Young's modulus, elastic constant C12 and mean nearest-neighbour distance of crystals of space group R3 that contain oxygen

Calculated values of Young's modulus, elastic constant C12 and mean nearest-neighbour distance for 10 crystals of space group R3 that contain oxygen follow. Method: rigid-ion Morse. Program: LAMMPS 22 Jul 2025.

| crystal | Young's modulus (GPa) | C12 (GPa) | mean nearest-neighbour distance (Å) |
|---|---|---|---|
| MgZn3Si2Sn2O12 | 177.93 | 139.08 | 1.89 |
| MgTi2CoO6 | 195.72 | 125.83 | 1.93 |
| ZrMn2GeO6 | 248.94 | 125.12 | 1.97 |
| TiNi2SnO6 | 201.15 | 127.74 | 1.97 |
| Mg2Zn2GeSn3O12 | 177.57 | 124.71 | 1.98 |
| ZrTiCo2O6 | 165.58 | 119.77 | 1.99 |
| CrCuSn2O6 | 208.22 | 102.17 | 1.99 |
| SrSc2TiO6 | 188.69 | 121.19 | 2.04 |
| BaZrFe2O6 | 179.26 | 123.96 | 2.05 |
| Zr2CoNiO6 | 158.29 | 122.20 | 2.07 |

Crystals with a larger mean nearest-neighbour distance mostly have a lower elastic constant C12. The tendency fails for Zr2CoNiO6 compared with CrCuSn2O6: mean nearest-neighbour distance 2.07 Å against 1.99 Å, yet elastic constant C12 122.20 GPa against 102.17 GPa, so its elastic constant C12 is higher despite its larger mean nearest-neighbour distance. The highest elastic constant C12 belongs to MgZn3Si2Sn2O12 (139.08 GPa), the lowest elastic constant C12 to CrCuSn2O6 (102.17 GPa).